# Table of mean nearest-neighbour distance and density for crystals that contain sodium

This table gives mean nearest-neighbour distance and density for 14 crystals that contain sodium. Calculations done in UPET at the PET-MAD-S 1.6 level. The mean atomic mass column comes from the formula, not from the calculations.

| crystal | structure | mean nearest-neighbour distance (Å) | mean atomic mass (u) | density (g/cm³) |
|---|---|---|---|---|
| NaSi2N3 | Cmc2_1 | 1.8230 | 20.2 | 3.19 |
| NaWO3 | cubic perovskite | 2.1010 | 51.0 | 7.24 |
| NaLaHf2O6 | Fm-3m | 2.2125 | 61.5 | 7.48 |
| Na2O | rutile | 2.2733 | 20.7 | 2.10 |
| Na4AsF | R-3m | 2.5156 | 31.0 | 2.53 |
| Na2MgCl4 | Pbam | 2.5847 | 30.3 | 2.26 |
| Na6AsN | P-6m2 | 2.6438 | 28.4 | 2.30 |
| NaHgP | P6_3mc | 2.6454 | 84.9 | 5.54 |
| Na4MgTe2Cl2 | I4/mmm | 2.7604 | 49.2 | 3.22 |
| NaCuHgTe2 | P-4m2 | 2.8348 | 108.5 | 6.33 |
| NaSnSb | P6_3mc | 3.0221 | 87.8 | 4.66 |
| NaLaSe2 | R-3m | 3.0299 | 80.0 | 4.70 |
| Na3Bi | P6_3/mmc | 3.2028 | 69.5 | 3.96 |
| Na3Bi | Fm-3m | 3.2886 | 69.5 | 4.21 |

Crystals with a higher density mostly have a higher mean atomic mass too. Not without exceptions. One case that does not fit: NaLaHf2O6 against NaSnSb. The density of NaLaHf2O6 is higher (7.48 g/cm³ against 4.66 g/cm³). Its mean atomic mass is lower (61.5 u against 87.8 u). Volume per atom: 31.270 Å³ for NaSnSb, 13.648 Å³ for NaLaHf2O6. Density is mean atomic mass over volume per atom. So NaSnSb is less dense than NaLaHf2O6, although its atoms are heavier.